Calculations with optB88-vdW in CP2K 2026.2 gave electron affinity, minimum direct gap and ionisation energy for 7 films that contain sulfur, as tabulated below. Structural relaxation was done separately, with r2SCAN, before these runs.

| crystal | crystal structure | film | electron affinity (eV) | minimum direct gap (eV) | ionisation energy (eV) |
|---|---|---|---|---|---|
| KHgS(001) | C2/m | 21.3 Å | 2.3 | 1.13 | 3.32 |
| Pb2TeS(11-20) | R-3m | 10.9 Å | 4.3 | 0.34 | 4.48 |
| Ba2S3(110) | I4_1md | 8.3 Å | 2.5 | 2.02 | 4.54 |
| ZrS2(100) | Pca2_1 | 6.4 Å | 3.5 | 1.32 | 4.69 |
| Zn3SeS2(010) | Imm2 | 17.3 Å | 4.1 | 1.83 | 5.95 |
| ZnHgSeS(11-20) | P3m1 | 6.1 Å | 4.5 | 1.60 | 6.07 |
| HfSnS4(110) | Imma | 7.7 Å | 5.5 | 0.92 | 6.38 |

Ionisation energy is highest for HfSnS4(110) (6.38 eV) and lowest for KHgS(001) (3.32 eV). Crystals with a higher ionisation energy mostly have a larger electron affinity as well. Compare ZrS2(100) and Pb2TeS(11-20): ZrS2(100) has the higher ionisation energy (4.69 eV, 4.48 eV), yet its electron affinity of 3.5 eV is smaller than that of Pb2TeS(11-20), 4.3 eV. For Pb2TeS(11-20) and Ba2S3(110), ionisation energy is nearly equal at 4.48 eV and 4.54 eV, while electron affinity differs clearly, 4.3 eV against 2.5 eV.